**Comparing elastic constant C44, bulk modulus and mean nearest-neighbour distance across crystals of three elements**

In this section we compare 12 crystals of three elements. With PBEsol in VASP 6.6.1, we calculate their elastic constant C44, bulk modulus and mean nearest-neighbour distance, which the table lists.

| crystal | structure | C44 (GPa) | bulk modulus (GPa) | mean nearest-neighbour distance (Å) |
|---|---|---|---|---|
| GaBN2 | P3m1 | 126.4 | 245 | 1.65 |
| Ta2Cd2O7 | Fd-3m | 92.0 | 167 | 2.05 |
| Na2AgN | P4/mmm | 7.6 | 37 | 2.21 |
| HfWC2 | P4/mmm | 182.4 | 321 | 2.22 |
| GaInN2 | P4/mmm | 146.3 | 193 | 2.23 |
| GaIn3N4 | Pm-3m | 130.6 | 185 | 2.28 |
| CdSnP2 | P-4m2 | 39.2 | 65 | 2.53 |
| Al3Rh2Ru | P4/mmm | 121.2 | 215 | 2.56 |
| Sn2SeS3 | R-3m | 24.2 | 40 | 2.60 |
| Cd4HgSe5 | I-4m2 | 22.2 | 52 | 2.64 |
| AgPd2Sn2 | P3m1 | 29.7 | 118 | 2.69 |
| GeSn2S3 | P-3m1 | 58.9 | 65 | 2.78 |

At 321 GPa, the bulk modulus of HfWC2 is the highest bulk modulus in the table. The lowest bulk modulus belongs to Na2AgN, with 37 GPa. As a rule, the table shows a higher elastic constant C44 for crystals whose bulk modulus is higher. GaBN2 does not follow this trend. Its bulk modulus is higher than that of GaInN2 (245 GPa against 193 GPa), but its elastic constant C44 is lower (126.4 GPa against 146.3 GPa). For the bulk modulus, we find a mean of 72 GPa among the 4 crystals that contain tin and a mean of 177 GPa among the others.